### Crystals that contain tellurium with their calculated minimum direct gap and effective electron mass

Listed are 6 crystals that contain tellurium and their minimum direct gap and effective electron mass. The calculations used MS2 and were carried out in VASP. The crystal structures were relaxed beforehand with r2SCAN. The mean atomic mass is given for reference. It is derived from the formula, not computed.

\begin{tabular}{lrrr}
\hline
crystal & minimum direct gap (eV) & mean atomic mass (u) & electron mass (mₑ) \\
\hline
ZnCd6Te6Se (Cm) & 0.9 & 113.17 & 0.081 \\
MgCd6Te6Se (Cm) & 1.1 & 110.24 & 0.101 \\
Zn5HgTe6 (Cm) & 1.0 & 107.76 & 0.079 \\
Zn3Te2Se (Imm2) & 1.3 & 88.39 & 0.105 \\
Zn4Te2SeS (P3m1) & 0.6 & 78.47 & 0.138 \\
Mg6Te4SeS (C222) & 2.7 & 63.94 & 0.263 \\
\hline
\end{tabular}

At one end of the effective electron mass column stands Mg6Te4SeS with 0.263 mₑ. At the other end stands Zn5HgTe6 with 0.079 mₑ. Where the effective electron mass is larger, the mean atomic mass is mostly lower. Compare ZnCd6Te6Se with Zn5HgTe6. With 0.081 mₑ against 0.079 mₑ, ZnCd6Te6Se has the larger effective electron mass. Its mean atomic mass, however, is higher, at 113.17 u against 107.76 u.